### Crystals that contain aluminium compared by volume per atom and density

The table lists the volume per atom and density of 9 crystals that contain aluminium, calculated with PBE in VASP.

```
crystal              volume per atom (Å³)  density (g/cm³)
MgAl3B8 (Pmmm)                       8.71            3.047
Mn2AlC2 (Cmmm)                       9.09            5.878
YAl4Ga2InO12 (R3)                   10.39            5.138
Ti2Al3C4 (P6_3/mmc)                 10.87            3.813
Al4NiPt3 (R3)                       14.31           10.908
Zn3AlPt3Si (Amm2)                   14.85           11.693
Al8AsP7 (Pmm2)                      21.18            2.488
Al3GaBAs5 (R3m)                     21.99            4.049
AlGa2In3As6 (P31m)                  26.62            4.993
```

- No crystal in the table exceeds the density of Zn3AlPt3Si, 11.693 g/cm³, and none falls below that of Al8AsP7, 2.488 g/cm³.
- Density and volume per atom do not appear to be linked in any clear way here.
- The relation used here is density = mean atomic mass / volume per atom, with u and Å³ as units and a factor of 1.6605 to reach g/cm³.